Listed below are the effective electron mass, volume per atom and formation energy of 19 crystals that contain cadmium. The values were calculated with VASP at the PBEsol level. The mean atomic mass is not a calculated result but follows directly from the chemical formula.

| crystal | structure | mean atomic mass (u) | electron mass (mₑ) | volume per atom (Å³) | formation energy (eV/atom) |
|---|---|---|---|---|---|
| CaMg3CdO5 | Imm2 | 30.5 | 0.32 | 11.1 | -2.4202 |
| Nb2Cd2O7 | Fd-3m | 47.5 | 0.32 | 12.7 | -2.1947 |
| Ca3MgCdO5 | Imm2 | 33.7 | 0.37 | 12.7 | -2.5762 |
| Cd4SiSnO8 | F-43m | 51.7 | 0.19 | 12.9 | -1.5220 |
| Zn2In2CdO6 | R3m | 51.7 | 0.11 | 13.5 | -1.4186 |
| Cd3WN4 | Pmn2_1 | 72.1 | 0.73 | 15.2 | -0.0302 |
| KCdF3 | cubic perovskite | 41.7 | 0.45 | 17.0 | -2.4039 |
| ZnCdSi2S6 | R3 | 42.6 | 0.57 | 18.4 | -0.5762 |
| Zn4CdSeS4 | Cm | 58.1 | 0.14 | 20.9 | -0.7374 |
| BaCdC2S2N2Cl2 | Pm | 43.7 | 0.71 | 22.2 | -0.6111 |
| Al2CdSe4 | spinel | 68.9 | 0.09 | 22.6 | -0.7728 |
| CaMg2CdS4 | Cm | 41.2 | 0.25 | 24.9 | -1.3114 |
| MgCd4SeS4 | R3m | 68.1 | 0.13 | 25.1 | -0.7585 |
| MgCd4Se4S | Imm2 | 82.2 | 0.09 | 27.0 | -0.7111 |
| Cd8Te3Se4S | P3m1 | 101.9 | 0.05 | 29.9 | -0.4809 |
| Cd2TeSe | Pmn2_1 | 107.8 | 0.05 | 31.1 | -0.4546 |
| ZnCd6Te6S | Cm | 109.8 | 0.06 | 31.7 | -0.4021 |
| ZnCd2Te3 | I-4m2 | 112.2 | 0.06 | 32.0 | -0.3764 |
| CdPb4Se5 | I-4m2 | 133.6 | 0.56 | 36.5 | -0.3157 |

A broad positive correlation between mean atomic mass and formation energy is observed, with a higher mean atomic mass mostly going together with a higher formation energy. An exception is provided by Al2CdSe4 and ZnCdSi2S6: Al2CdSe4 has the higher mean atomic mass (68.9 u against 42.6 u), yet its formation energy is lower (-0.7728 eV/atom against -0.5762 eV/atom). Similar mean atomic masses are obtained for KCdF3 and CaMg2CdS4 (41.7 u against 41.2 u), whereas their formation energies are clearly distinct (-2.4039 eV/atom against -1.3114 eV/atom).